## Mean nearest-neighbour distance and minimum direct gap for a set of crystals that contain zinc

For 15 crystals that contain zinc, the mean nearest-neighbour distance and minimum direct gap were calculated in GPAW 26.7.0 at the WC level and are listed below.

| crystal | mean nearest-neighbour distance (Å) | minimum direct gap (eV) |
|---|---|---|
| Zn2HgTe2Se (I-4m2) | 2.587 | 0.2 |
| ZnTe (P6_422) | 2.660 | 0.5 |
| Zn2TeSe (P3m1) | 2.489 | 0.5 |
| LiZnAs (half-Heusler) | 2.552 | 0.6 |
| ZnCdSe2 (P3m1) | 2.490 | 0.6 |
| MgZnCdSe3 (P3m1) | 2.513 | 0.9 |
| MgZnCdTe3 (P3m1) | 2.705 | 1.0 |
| ZnTe (wurtzite) | 2.621 | 1.3 |
| ZnS2 (Pa-3) | 2.219 | 1.5 |
| Zn2SeS (P-4m2) | 2.358 | 1.5 |
| MgZnCdS3 (P3m1) | 2.393 | 1.6 |
| ZnGa4CdO8 (F-43m) | 2.012 | 1.9 |
| ZnS (zinc blende) | 2.319 | 2.1 |
| ZnCd2F6 (P-3m1) | 2.204 | 3.4 |
| Mg3ZnO4 (P4/mmm) | 2.106 | 3.5 |

Where mean nearest-neighbour distance is larger, minimum direct gap is usually smaller. Against the tendency, ZnTe (wurtzite) shows a larger mean nearest-neighbour distance than Zn2TeSe (2.621 Å vs. 2.489 Å), while its minimum direct gap is larger (1.3 eV vs. 0.5 eV). Similar mean nearest-neighbour distance does not guarantee similar minimum direct gap: ZnS2 (2.219 Å, 1.5 eV) and ZnCd2F6 (2.204 Å, 3.4 eV) are a case in point. Each step in MgZnCdS3 2.393 Å, MgZnCdSe3 2.513 Å, MgZnCdTe3 2.705 Å swaps one element for a heavier member of the same group, and each step raises the mean nearest-neighbour distance. At the top of the mean nearest-neighbour distance range sits MgZnCdTe3 with 2.705 Å. At the bottom is ZnGa4CdO8 with 2.012 Å.